## Computed net spin moment per atom, volume per atom and density of states near the Fermi level for a set of crystals of space group Cmmm

Listed below are the net spin moment per atom, volume per atom and density of states near the Fermi level of 7 crystals of space group Cmmm, each computed at the LDA level with the unnamed plane-wave code.

| crystal | net moment per atom (μB) | volume per atom (Å³) | DOS within 0.2 eV of the Fermi level (states/eV per atom) |
|---|---|---|---|
| Fe2NiPt | 1.534 | 11.820 | 0.701 |
| TaRuO4 | 0.000 | 10.806 | 0.630 |
| TaVO4 | 0.308 | 10.562 | 0.580 |
| TiVO4 | 0.163 | 9.741 | 0.477 |
| NbVO4 | 0.284 | 10.470 | 0.583 |
| Al3Fe5 | 0.389 | 10.787 | 0.918 |
| TiTaO4 | 0.000 | 10.790 | 0.593 |

On the whole, the density of states near the Fermi level and the volume per atom rose together: crystals whose density of states near the Fermi level was higher mostly also had a larger volume per atom. The trend was broken by Al3Fe5 and TaRuO4: although the density of states near the Fermi level was higher for Al3Fe5 (0.918 states/eV per atom) than for TaRuO4 (0.630 states/eV per atom), the volume per atom of Al3Fe5 was smaller, at 10.787 Å³ against 10.806 Å³.